Crystals that contain aluminium and their volume per atom, formation energy and maximum atomic spin moment

For 8 crystals that contain aluminium, we calculated the volume per atom, formation energy and maximum atomic spin moment with PBE, running VASP. Here is what came out. The mean atomic mass is given by the formula of each crystal and is not an output of the calculations.

| crystal | structure | volume per atom (Å³) | mean atomic mass (u) | formation energy (eV/atom) | max. spin moment of an atom (μB) |
|---|---|---|---|---|---|
| V8MnAlAu2 | Pmmm | 14.2 | 74 | −0.08 | 2.73 |
| Mn6AlGaC2 | P4/mmm | 11.0 | 45 | −0.20 | 1.71 |
| Ta3Mn8Al | P3m1 | 12.8 | 84 | −0.23 | 1.03 |
| AlCo4Si4 | P4/mmm | 11.7 | 42 | −0.24 | 0.13 |
| La2Mn3Al9 | Cmcm | 18.1 | 49 | −0.30 | 2.64 |
| Al5Co2Pd11 | C2/m | 14.4 | 79 | −0.58 | 1.50 |
| Gd2AlCo2As | P4mm | 18.9 | 89 | −0.62 | 6.88 |
| Sc5Al7Co3Pt6 | P-6 | 16.4 | 84 | −0.79 | 0.00 |

Where the volume per atom is larger, the formation energy is usually lower. V8MnAlAu2 and AlCo4Si4 go against this. The volume per atom of V8MnAlAu2 is larger (14.2 Å³ versus 11.7 Å³), but its formation energy, −0.08 eV/atom, is higher than the −0.24 eV/atom of AlCo4Si4. None of the other crystals reaches the volume per atom of Gd2AlCo2As, which is 18.9 Å³, and none goes below that of Mn6AlGaC2, which is 11.0 Å³.

These calculations don't settle whether each crystal can be made. A few of them exist only on paper so far.